Calculated elastic constant C13, minimum optical phonon frequency and effective electron mass of crystals of space group P-6m2

For 9 crystals of space group P-6m2, the elastic constant C13, minimum optical phonon frequency and effective electron mass were calculated with PBEsol in VASP. The results follow.

```
crystal	C13 (GPa)	min. optical phonon at Γ (cm⁻¹)	electron mass (mₑ)
CaZnO2	68.9	-131	0.198
KSr2AsI2	11.7	44	0.219
RbSr2AsI2	12.1	42	0.220
AlGaIn2O6	136.0	87	0.230
K2Be2AsP	9.2	74	0.422
Ca3Te2Se	24.2	60	0.469
LaLuO3	53.1	83	0.499
Ba3SeS2	28.0	53	0.601
CaPbO2	56.5	92	1.038
```

The minimum optical phonon frequency and the effective electron mass broadly increase together across the table. An exception is AlGaIn2O6. With a higher minimum optical phonon frequency than Ba3SeS2 (87 cm⁻¹ and 53 cm⁻¹), it has the smaller effective electron mass (0.230 mₑ and 0.601 mₑ). The minimum optical phonon frequency ranges from -131 cm⁻¹ for CaZnO2 to 92 cm⁻¹ for CaPbO2. The phonon frequencies in this table follow the usual convention, with imaginary frequencies shown as negative numbers. Where these occur, the structure is unstable in its present form.